## Elastic constant C44, elastic constant C11 and minimum optical phonon frequency calculated for crystals of space group P-43m

We consider 9 crystals of space group P-43m. Their elastic constant C44, elastic constant C11 and minimum optical phonon frequency were calculated at the PBEsol level with GPAW and are listed in the table.

| crystal | C44 (GPa) | C11 (GPa) | min. optical phonon at Γ (cm⁻¹) |
|---|---|---|---|
| Al4As3P | 52.96 | 112.70 | 93.96 |
| GaAl3As4 | 51.75 | 109.97 | 79.70 |
| Ge7Sn | 49.85 | 103.57 | 59.40 |
| TaSi3Ge4 | 27.22 | 101.03 | 54.14 |
| Cd3HgSe4 | 22.27 | 64.06 | 28.25 |
| SrLi3GaTe4 | 8.25 | 47.53 | 41.34 |
| K4SnS4 | 7.96 | 35.11 | 47.27 |
| Rb4SnS4 | 6.52 | 31.38 | 34.20 |
| Cs4SnS4 | 6.10 | 26.80 | 28.08 |

The elastic constant C11 ranges from 26.80 GPa for Cs4SnS4 to 112.70 GPa for Al4As3P. Sorted by elastic constant C44, the crystals appear in exactly the same order as when sorted by elastic constant C11, without exception.

The 3 crystals that contain sulfur have a mean elastic constant C11 of 31.10 GPa, the others one of 89.81 GPa. In the series K4SnS4 35.11 GPa, Rb4SnS4 31.38 GPa, Cs4SnS4 26.80 GPa, only one element changes, moving down a group of the periodic table, and the elastic constant C11 falls at each step.